Band gap and mean nearest-neighbour distance for a set of crystals of space group I-4

For 9 crystals of space group I-4, the band gap and mean nearest-neighbour distance were calculated with optB88-vdW, using CP2K, and are given in the following table. The mean atomic mass given in the table is not a result of the calculations but follows directly from the chemical formula.

| crystal | band gap (eV) | mean atomic mass (u) | mean nearest-neighbour distance (Å) |
|---|---|---|---|
| ZnAu2SiSe4 | 0.00 | 100.41 | 2.439 |
| Zn2SiGeSb4 | 0.00 | 89.81 | 2.658 |
| GaInAu2S4 | 0.00 | 88.34 | 2.410 |
| LaLuNb2S8 | 0.88 | 63.01 | 2.400 |
| Ag2AsPN4 | 1.02 | 47.21 | 1.868 |
| Na2GaInS4 | 2.00 | 44.85 | 2.456 |
| AlCu2BS4 | 2.05 | 36.64 | 2.089 |
| ScPS4 | 1.51 | 34.03 | 2.146 |
| BPO4 | 7.31 | 17.63 | 1.489 |

Of the crystals listed, 3 contain phosphorus. Their mean band gap is 3.28 eV, while that of the others is 0.82 eV. Crystals with a larger band gap tend to have a lower mean atomic mass. An exception is Na2GaInS4 compared with ScPS4. Although Na2GaInS4 has the larger band gap, 2.00 eV against 1.51 eV, its mean atomic mass of 44.85 u is higher than the 34.03 u of ScPS4.